# Net spin moments per atom in crystals that contain aluminium

I ran PBEsol calculations in PySCF on 7 crystals that contain aluminium to get their net spin moments per atom. The table gives the results. The crystal structures were relaxed beforehand with PBE, not with the method used here. The column with mean atomic mass is taken from the formula, not from any calculation.

| crystal | mean atomic mass (u) | net moment per atom (μB) |
|---|---|---|
| ZnCrAlFe (P4mm) | 50.05 | 1.2 |
| CaEuAl8 (Cmmm) | 40.79 | 0.7 |
| EuAl9Co2 (P6/mmm) | 42.72 | 0.6 |
| Al2CoPt (Heusler) | 76.99 | 0.3 |
| Al2CoNi (Heusler) | 42.90 | 0.2 |
| AlMo4Se8 (R3m) | 80.20 | 0.1 |
| AlMo4Se8 (F-43m) | 80.20 | 0.1 |

On the whole, the net spin moment per atom is smaller where the mean atomic mass is higher. An exception I find is ZnCrAlFe, whose mean atomic mass (50.05 u) is higher than that of EuAl9Co2 (42.72 u) while its net spin moment per atom (1.2 μB) is larger than that of EuAl9Co2 (0.6 μB).